Screening of point defects in crystals that contain sulfur by maximum gap near the Fermi level and distance to the site's neighbours

For this screening we calculated the maximum gap near the Fermi level and distance to the site's neighbours of 11 point defects in crystals that contain sulfur using PBE+D3(BJ) as implemented in VASP, and the results are collected in the table.

```
crystal    crystal structure                                                                defect  max. gap near the Fermi level (eV)  mean distance to neighbours (Å)
WMo3Se4S4               P3m1                                                                25% As                               0.206                             2.57
MoS2                P6_3/mmc  P-doped, +0.75% biaxial strain in the (0001) plane, cell of 24 atoms                               0.422                             2.41
Al2SeS                 P-6m2                                                               12.5% P                               0.684                             2.30
W4Se3S5                   Pm                                                              12.5% In                               0.340                             2.61
SnS2               CdI2 type                      25% Ga, +1.6% biaxial strain in the (0001) plane                               0.648                             2.51
W2Mo2SeS7               P3m1                                            Te-doped, cell of 48 atoms                               0.573                             2.70
Sb2S3                   R-3m                    12.5% Pb, −0.5% biaxial strain in the (0001) plane                               0.235                             2.88
In4Se3S                 P3m1                        25% Pb, +1% biaxial strain in the (0001) plane                               0.521                             2.93
Sb4Se3S3              P2_1/m                                                              6.25% Cd                               0.909                             2.82
WSeS                   P-3m1  As-doped, +1.5% biaxial strain in the (0001) plane, cell of 24 atoms                               0.424                             2.54
WMo3Se2S6                 Cm                                            Ta-doped, cell of 24 atoms                               0.482                             2.47
```

There is no clear link between the maximum gap near the Fermi level and the distance to the site's neighbours in these results. At the top of the range, the distance to the site's neighbours of In4Se3S with 25% Pb is largest, at 2.93 Å. At the bottom sits Al2SeS with 12.5% P, with 2.30 Å.